Below are calculated maximum atomic spin moment and gap between filled and empty levels for 8 point defects in crystals that contain nitrogen. The method throughout is r2SCAN, and the code is VASP. Keep in mind that the geometries were taken from a PBE relaxation done beforehand.

| crystal | crystal structure | defect | max. spin moment of an atom (μB) | gap between filled and empty levels (eV) |
|---|---|---|---|---|
| Si3N4 | P6_3/m | 6.25% C | 0.4 | 1.2 |
| MgZnSi2N4 | P2_1 | 12.5% C | 0.4 | 1.0 |
| MgSiN2 | R3m | O-doped, cell of 28 atoms | 0.2 | 0.7 |
| Si3Ge3N8 | Pm | Ge vacancy (site 3 of 3), cell of 27 atoms | 0.6 | 0.1 |
| Al2InN3 | Cmc2_1 | 16.7% C | 0.3 | 0.0 |
| ScAl4InN6 | Cm | 25% Cd | 0.2 | 0.0 |
| SrLiN | P4_2/mmc | Sr interstitial, cell of 25 atoms | 0.0 | 0.0 |
| Si5GeN8 | Pm | Si vacancy (site 4 of 5), cell of 27 atoms | 0.7 | 0.0 |

We see no clear connection between the gap between filled and empty levels and the maximum atomic spin moment in these crystals. For the 5 entries that contain silicon, the mean gap between filled and empty levels comes to 0.6 eV. For all other entries it is 0.0 eV.